The table lists the minimum optical phonon frequency, elastic constant C12, volume per atom and longitudinal speed of sound of 8 crystals that contain germanium, calculated with PET-OMAD-S in UPET.

<table>
<tr><th>crystal</th><th>min. optical phonon at Γ (cm⁻¹)</th><th>C12 (GPa)</th><th>volume per atom (Å³)</th><th>longitudinal speed of sound (km/s)</th></tr>
<tr><td>HfSiGe4N8 (R3m)</td><td>148</td><td>167.57</td><td>10.29</td><td>7.6</td></tr>
<tr><td>MgCdGe (half-Heusler)</td><td>134</td><td>40.57</td><td>21.66</td><td>4.0</td></tr>
<tr><td>Ge2SnPb2C (I-4m2)</td><td>33</td><td>30.88</td><td>25.84</td><td>3.3</td></tr>
<tr><td>Si3Ge5Sn2 (R3m)</td><td>33</td><td>40.58</td><td>23.99</td><td>4.6</td></tr>
<tr><td>Ba3Ge2 (P4_32_12)</td><td>30</td><td>15.86</td><td>32.89</td><td>3.0</td></tr>
<tr><td>Ge4SnPb (P3m1)</td><td>27</td><td>33.40</td><td>27.64</td><td>3.5</td></tr>
<tr><td>GeSn4C (P3m1)</td><td>27</td><td>39.97</td><td>25.68</td><td>3.6</td></tr>
<tr><td>Ge4TeS3 (R-3m)</td><td>-94</td><td>34.06</td><td>20.62</td><td>4.7</td></tr>
</table>

Crystals with a larger volume per atom tend to have a lower longitudinal speed of sound. A departure from this pattern appears for Si3Ge5Sn2 and MgCdGe. The volume per atom is larger for Si3Ge5Sn2 (23.99 Å³) than for MgCdGe (21.66 Å³), yet the longitudinal speed of sound is higher for Si3Ge5Sn2 (4.6 km/s) than for MgCdGe (4.0 km/s). Of all crystals listed, HfSiGe4N8 has the highest longitudinal speed of sound (7.6 km/s), while Ba3Ge2 has the lowest longitudinal speed of sound (3.0 km/s). A negative value in the phonon table stands for an imaginary frequency. Such a mode signals that this form of the structure is not stable.